Results for films with (0001) faces: maximum atomic spin moment and work function

For this sheet I ran PBE calculations in VASP 6.6.1 on 8 films with (0001) faces. The table gives the resulting maximum atomic spin moment and work function.

| crystal | crystal structure | film | max. spin moment of an atom (μB) | work function (eV) |
|---|---|---|---|---|
| Co3W(0001) | P6_3/mmc | 8.2 Å | 0.657 | 5.075 |
| Co3Mo(0001) | P6_3/mmc | 8.2 Å | 0.732 | 5.002 |
| Co(0001) | hcp | 18.1 Å | 1.737 | 4.933 |
| Fe3CoNi(0001) | – | 8 Å, Ni at the surface | 2.762 | 4.359 |
| Fe3CoPt(0001) | – | 8 Å, Pt at the surface | 2.845 | 4.822 |
| Fe4CoNi2(0001) | R-3m | 17.2 Å | 3.002 | 3.906 |
| CrW2Sn6(0001) | – | 7 Å, W at the surface | 3.422 | 4.278 |
| Gd(0001) | hcp | 8.7 Å | 7.046 | 3.431 |

The maximum atomic spin moment is largest for Gd(0001), with 7.046 μB, and smallest for Co3W(0001), with 0.657 μB. The work function and the maximum atomic spin moment tend to move in opposite directions: where the work function is larger, the maximum atomic spin moment is mostly smaller. One counterexample is Fe3CoPt(0001) compared with Fe3CoNi(0001). Its work function is larger (4.822 eV versus 4.359 eV), while its maximum atomic spin moment is larger (2.845 μB versus 2.762 μB).